# Work function and density of states near the Fermi level computed for a set of films with (100) faces

For this entry we calculated the work function and density of states near the Fermi level of 13 films with (100) faces, using PBE as implemented in GPAW.

| crystal | crystal structure | film | work function (eV) | DOS within 0.2 eV of the Fermi level (states/eV per atom) |
|---|---|---|---|---|
| CsRb(100) | P4/mmm | 7.0 Å | 2.058 | 1.135 |
| W3Mo2(100) | C2/m | 19.5 Å | 4.302 | 0.655 |
| SnPb2Sb3(100) | – | 9 Å, Pb at the surface | 4.092 | 0.396 |
| Al5Co2Rh3(100) | C2/m | 6.0 Å | 4.528 | 0.614 |
| CoSbS(100) | Pmn2_1 | 9.1 Å | 4.785 | 0.714 |
| Ni2Ge(100) | Pnma | 10.3 Å | 4.631 | 0.629 |
| LiCu2P2(100) | I4/mmm | 7.8 Å | 4.220 | 0.352 |
| NbMo(100) | – | 8 Å, Mo at the surface | 3.732 | 1.130 |
| LuNi2Ge2(100) | I4/mmm | 4.0 Å | 4.452 | 0.613 |
| MoAs(100) | Pnma | 12.1 Å | 4.720 | 0.778 |
| Nb4CN2(100) | I4/mmm | 8.9 Å | 3.346 | 0.517 |
| TiAl3(100) | – | 10 Å, Al at the surface | 4.334 | 0.722 |
| Ni3Pd2(100) | C2/m | 3.7 Å | 4.853 | 1.703 |

The highest density of states near the Fermi level belongs to Ni3Pd2(100), with 1.703 states/eV per atom, and the lowest density of states near the Fermi level to LiCu2P2(100), with 0.352 states/eV per atom. Do not look for a trend between the density of states near the Fermi level and the work function here, because the table does not show one. Although CsRb(100) and NbMo(100) are close in density of states near the Fermi level (1.135 states/eV per atom and 1.130 states/eV per atom), they are well apart in work function (2.058 eV and 3.732 eV).